We calculated the longitudinal speed of sound, elastic constant C13 and minimum optical phonon frequency of 8 crystals of space group R3. The method was PBE. The program was the unnamed code. The results are collected in the table below.

| crystal | longitudinal speed of sound (km/s) | C13 (GPa) | min. optical phonon at Γ (cm⁻¹) |
|---|---|---|---|
| Al3GaS6 | 7.0 | 50 | 109 |
| La2ScAlO6 | 5.9 | 61 | 114 |
| HfZn2SnO6 | 5.5 | 64 | 41 |
| Mg2HfSiO6 | 6.9 | 65 | 175 |
| Mg2ZrSiO6 | 7.9 | 66 | 201 |
| Mg2TiSiO6 | 8.9 | 78 | 228 |
| YGaIn2O6 | 5.9 | 90 | 131 |
| Mg2HfSnO6 | 6.6 | 93 | 163 |

The longitudinal speed of sound and the minimum optical phonon frequency tend to move together. Where the longitudinal speed of sound is higher, the minimum optical phonon frequency is usually higher too. A few crystals may not follow this. Here is one exception. The longitudinal speed of sound of Al3GaS6 is 7.0 km/s, and that of YGaIn2O6 is 5.9 km/s. So Al3GaS6 has the higher longitudinal speed of sound. But the minimum optical phonon frequency of Al3GaS6 is lower: 109 cm⁻¹, compared with 131 cm⁻¹ for YGaIn2O6.